# Crystals of space group P4/mmm, elastic constant C44, density, Young's modulus and elastic constant C13

For each of 17 crystals of space group P4/mmm, the table gives elastic constant C44, density, Young's modulus and elastic constant C13. These are PET-OMat-S results obtained with UPET.

\begin{tabular}{lrrrr}
\hline
crystal & C44 (GPa) & density (g/cm³) & Young's modulus (GPa) & C13 (GPa) \\
\hline
Ni3Pd & 114.14 & 9.782 & 202.08 & 166.27 \\
PdRuSi2 & 24.80 & 8.113 & 109.90 & 157.36 \\
FePdPt2 & 97.01 & 15.496 & 197.19 & 149.55 \\
TiNbAl2Ru4 & 95.42 & 8.581 & 253.75 & 145.54 \\
Fe4CoNi5 & 122.32 & 8.598 & 220.85 & 139.24 \\
FeNi2Pd & 118.13 & 9.443 & 215.36 & 133.84 \\
Al3Ni5Ge2 & 18.32 & 6.965 & 74.76 & 127.35 \\
Al5Cu3Pt2 & 72.96 & 8.506 & 79.01 & 125.83 \\
Al4Ni2CuAg & 81.29 & 6.184 & 120.17 & 123.22 \\
Mn2Al3Co & 125.08 & 5.450 & 228.36 & 111.90 \\
Ti6PdPt & 21.03 & 7.570 & 71.07 & 111.54 \\
MnFeNi5Pd & 122.77 & 8.966 & 209.95 & 102.90 \\
YSc7N8 & 152.06 & 4.469 & 343.22 & 96.63 \\
CdSnO2 & 36.88 & 7.217 & 97.49 & 85.13 \\
K2ZrMoO6 & 72.89 & 4.405 & 227.09 & 56.06 \\
Al7Pb & 21.21 & 4.355 & 44.08 & 45.26 \\
La6AlSn & 26.82 & 6.451 & 49.50 & 31.25 \\
\hline
\end{tabular}

- Crystals with a higher elastic constant C13 mostly have a higher density as well.
- The tendency does not hold for Al3Ni5Ge2 and MnFeNi5Pd. Although the elastic constant C13 of Al3Ni5Ge2 (127.35 GPa) is higher than that of MnFeNi5Pd (102.90 GPa), its density (6.965 g/cm³) is lower than that of MnFeNi5Pd (8.966 g/cm³).
- A further exception is PdRuSi2. Its elastic constant C13 of 157.36 GPa is higher than that of FeNi2Pd (133.84 GPa), but its density of 8.113 g/cm³ is lower than the 9.443 g/cm³ of FeNi2Pd.